# Computed mean nearest-neighbour distance and transverse speed of sound of crystals of space group Immm

Here we have 13 crystals of space group Immm, and the table gives their mean nearest-neighbour distance and transverse speed of sound as we calculate them with PET-MAD-S 1.6 in UPET.

```json
[
  {"crystal": "Cs3BrCl2", "mean nearest-neighbour distance (Å)": 3.4973, "transverse speed of sound (km/s)": 1.341},
  {"crystal": "Al2Pb", "mean nearest-neighbour distance (Å)": 2.8766, "transverse speed of sound (km/s)": 1.378},
  {"crystal": "Al2Sn", "mean nearest-neighbour distance (Å)": 2.8665, "transverse speed of sound (km/s)": 1.565},
  {"crystal": "GaIn2Te2Se", "mean nearest-neighbour distance (Å)": 2.9346, "transverse speed of sound (km/s)": 1.825},
  {"crystal": "Al2CuAg2", "mean nearest-neighbour distance (Å)": 2.6485, "transverse speed of sound (km/s)": 1.838},
  {"crystal": "Cd3Se2S", "mean nearest-neighbour distance (Å)": 2.7682, "transverse speed of sound (km/s)": 2.210},
  {"crystal": "Na9Sb2P", "mean nearest-neighbour distance (Å)": 3.0253, "transverse speed of sound (km/s)": 2.359},
  {"crystal": "HfTa2C3", "mean nearest-neighbour distance (Å)": 2.2405, "transverse speed of sound (km/s)": 3.237},
  {"crystal": "Ta2NbC3", "mean nearest-neighbour distance (Å)": 2.2205, "transverse speed of sound (km/s)": 3.366},
  {"crystal": "Y2In3N5", "mean nearest-neighbour distance (Å)": 2.3449, "transverse speed of sound (km/s)": 3.606},
  {"crystal": "Ti3V2N5", "mean nearest-neighbour distance (Å)": 2.0867, "transverse speed of sound (km/s)": 4.787},
  {"crystal": "ZrTi4N5", "mean nearest-neighbour distance (Å)": 2.1272, "transverse speed of sound (km/s)": 5.052},
  {"crystal": "TiV2C3", "mean nearest-neighbour distance (Å)": 2.0847, "transverse speed of sound (km/s)": 5.482}
]
```

- When the mean nearest-neighbour distance goes up, the transverse speed of sound mostly goes down.
- Take Na9Sb2P and Al2Sn. The mean nearest-neighbour distance of Na9Sb2P is larger, 3.0253 Å against 2.8665 Å, but its transverse speed of sound, 2.359 km/s, is higher than that of Al2Sn, 1.565 km/s.
- The 3 crystals that contain titanium have a mean transverse speed of sound of 5.107 km/s, and the others have one of 2.272 km/s.